We look at 10 crystals with the rock-salt structure in this table. The density, formation energy and lattice parameter a were calculated with rev-vdW-DF2, using Quantum ESPRESSO. The column for mean atomic mass needs no calculation. The formula gives it directly.

```
crystal	density (g/cm³)	formation energy (eV/atom)	a (Å)	mean atomic mass (u)
TlI	6.438	-0.861	6.99	166
HgI	8.085	-0.317	6.46	164
PbSe	8.099	-0.575	6.17	143
SnTe	6.294	-0.315	6.38	123
PbS	7.546	-0.663	5.95	120
HgF	10.198	-0.893	5.23	110
GaTe	6.469	-0.239	5.87	99
GaSe	5.915	-0.395	5.51	74
AsS	4.628	0.084	5.35	53
SiC	3.980	0.444	4.06	20
```

Crystals with a higher formation energy tend to have a lower density. HgI and TlI break the pattern. HgI has the higher formation energy, at −0.317 eV/atom against −0.861 eV/atom. Its density, 8.085 g/cm³, is higher than the 6.438 g/cm³ of TlI. The highest formation energy belongs to SiC (0.444 eV/atom). The lowest formation energy belongs to HgF (−0.893 eV/atom).